## Computed density and mean nearest-neighbour distance for crystals that contain indium

Below are the density and mean nearest-neighbour distance for 8 crystals that contain indium. I computed every value with MACE-MPA-0 in MACE 0.3.16.

```
crystal   structure  density (g/cm³)  mean nearest-neighbour distance (Å)
AlIn4P5         R3m             4.19                                 2.52
Ga3InSb4        R3m             5.37                                 2.71
In2PO5          P-1             5.36                                 1.78
Mg5In           R32             2.85                                 3.18
Ga3InP4         R3m             4.16                                 2.41
InAu         P4/mmm            12.25                                 3.04
GaInAsP          C2             4.81                                 2.48
Ga3InN4        Amm2             6.23                                 1.98
```

Of all rows, InAu shows the highest density, at 12.25 g/cm³. The lowest density belongs to Mg5In, at 2.85 g/cm³. I find no clear relation between the density and the mean nearest-neighbour distance in this table. The density hardly separates Ga3InSb4 from In2PO5 (5.37 g/cm³ against 5.36 g/cm³), while the mean nearest-neighbour distance does: 2.71 Å against 1.78 Å.